# Crystals that contain arsenic: effective electron mass and band gap

This table holds effective electron mass and band gap for 14 crystals that contain arsenic. The values come from PBE calculations in CP2K. Crystal structures come from a prior relaxation with LDA. No calculation enters the mean atomic mass, which follows from the formula.

| crystal | structure | electron mass (mₑ) | band gap (eV) | mean atomic mass (u) |
|---|---|---|---|---|
| Cs2Zn2B2AsP3O16 | P1 | 0.76 | 4.5 | 32.4 |
| CsZnBAsPO8 | P1 | 0.65 | 4.1 | 34.1 |
| Cs2Zn2B2As3PO16 | P1 | 0.59 | 3.9 | 35.8 |
| CsZnBAs2O8 | P-1 | 0.54 | 3.7 | 37.5 |
| Li2SnBiAsS6 | P3 | 0.40 | 0.4 | 55.4 |
| Al5SbAs3P | R3m | 0.33 | 0.4 | 51.2 |
| Al2AsP | R3m | 0.32 | 1.3 | 40.0 |
| In2BAsP2 | Imm2 | 0.29 | 0.3 | 62.9 |
| LuZn3As2P | P-6m2 | 0.11 | 0.8 | 78.8 |
| Ga2AsP | Pm | 0.09 | 1.2 | 61.3 |
| AlIn2AsP2 | Imm2 | 0.09 | 1.2 | 65.6 |
| LiAsSe2 | Cm | 0.07 | 0.3 | 60.0 |
| GaIn2AsP2 | Imm2 | 0.05 | 0.7 | 72.7 |
| AlGa2InAs4 | Cm | 0.05 | 0.6 | 72.6 |

Averaged over the 4 crystals that contain oxygen, the effective electron mass is 0.64 mₑ. The remaining crystals average 0.18 mₑ. Where the mean atomic mass is higher, the effective electron mass is mostly smaller.

One exception: LuZn3As2P has a higher mean atomic mass than LiAsSe2 (78.8 u against 60.0 u), while its effective electron mass is larger (0.11 mₑ against 0.07 mₑ). Likewise, Li2SnBiAsS6 has a higher mean atomic mass than Al2AsP (55.4 u against 40.0 u), while its effective electron mass is larger: 0.40 mₑ against 0.32 mₑ.